This table collects calculated band gap and formation energy for 11 crystals of space group Cmcm. The method throughout is r2SCAN, and the program is GPAW 26.7.0. The mean atomic mass listed here follows from the formula alone and is not an output of the calculations.

| crystal | mean atomic mass (u) | band gap (eV) | formation energy (eV/atom) |
|---|---|---|---|
| NaBBr4 | 58.90 | 4.867 | -1.077 |
| NaGaF4 | 28.12 | 5.826 | -2.935 |
| NaCuO2 | 29.63 | 0.807 | -1.099 |
| Al2O3 | 20.39 | 5.643 | -2.977 |
| CoNi2B3 | 34.79 | 0.000 | -0.247 |
| Re3B | 142.36 | 0.000 | -0.226 |
| InPbI3 | 140.54 | 2.198 | -0.815 |
| K2AgAs | 65.25 | 1.476 | -0.504 |
| CaSi | 34.08 | 0.000 | -0.603 |
| Al2In | 56.26 | 0.000 | 0.168 |
| CsAg2I2Br | 113.73 | 2.747 | -0.987 |

Broadly, the band gap moves against the formation energy: a higher formation energy mostly goes with a smaller band gap. One exception is InPbI3. Its formation energy is higher than that of NaCuO2 (-0.815 eV/atom against -1.099 eV/atom), yet its band gap is larger (2.198 eV against 0.807 eV). Of the crystals listed, 3 contain sodium. Their mean band gap is 3.833 eV, while that of the others is 1.508 eV.